We report the density of states near the Fermi level and surface energy of 7 films with (101) faces that contain phosphorus. All values were obtained from PBEsol calculations performed with Quantum ESPRESSO.

```
crystal       crystal structure   film  DOS within 0.2 eV of the Fermi level (states/eV per atom)  surface energy (J/m²)
TaP4(101)                P4/mmm  5.4 Å                                                      0.453                   0.80
SrCo2P2(101)             I4/mmm  7.1 Å                                                      0.513                   1.29
BaMn2P2(101)             I4/mmm  7.2 Å                                                      0.794                   1.36
BaRu2P2(101)             I4/mmm  7.6 Å                                                      0.771                   1.64
LaRu2P2(101)             I4/mmm  7.5 Å                                                      0.779                   1.76
Zr4AuP(101)              P4/mcc  8.3 Å                                                      1.054                   1.80
Hf4NiP(101)              P4/mcc  8.0 Å                                                      0.938                   2.07
```

A higher density of states near the Fermi level is, for the most part, accompanied by a higher surface energy. One departure from the trend concerns BaMn2P2(101) and BaRu2P2(101): the density of states near the Fermi level of BaMn2P2(101) is higher (0.794 states/eV per atom versus 0.771 states/eV per atom), yet its surface energy (1.36 J/m²) is lower than that of BaRu2P2(101) (1.64 J/m²). The highest density of states near the Fermi level in the table, 1.054 states/eV per atom, belongs to Zr4AuP(101), and the lowest, 0.453 states/eV per atom, to TaP4(101).